For 10 crystals that contain oxygen, the table gives band gap and effective electron mass as calculated with PBE in FLEUR. These calculations use structures previously relaxed with PBEsol. Unlike the other columns, the mean atomic mass comes from the formula alone.

```
crystal    structure  band gap (eV)  electron mass (mₑ)  mean atomic mass (u)
Ba3Pb2O7      I4/mmm          0.413                0.33                    78
SrSn2PbO6     P4/mmm          1.480                0.24                    63
Ba2TaSbO6        R-3          1.777                0.47                    67
Ba4SeO3        Pm-3m          1.875                0.47                    85
SrTi2PbO6      Fm-3m          1.978                0.61                    49
LaAlPbO4        I4mm          2.406                0.58                    62
CaZnO2          R-3m          2.850                0.32                    34
LaLuZr2O7       Imma          3.077                0.67                    55
ScTaO4          P2_1          3.228                1.99                    48
La2AlGaO6     P4/mmm          3.481                0.59                    47
```

Of all entries, La2AlGaO6 has the largest band gap (3.481 eV) and Ba3Pb2O7 the smallest (0.413 eV). A larger band gap tends to go with a lower mean atomic mass. Ba4SeO3 and SrSn2PbO6 run against this: Ba4SeO3 has the larger band gap (1.875 eV against 1.480 eV), yet its mean atomic mass is higher (85 u against 63 u).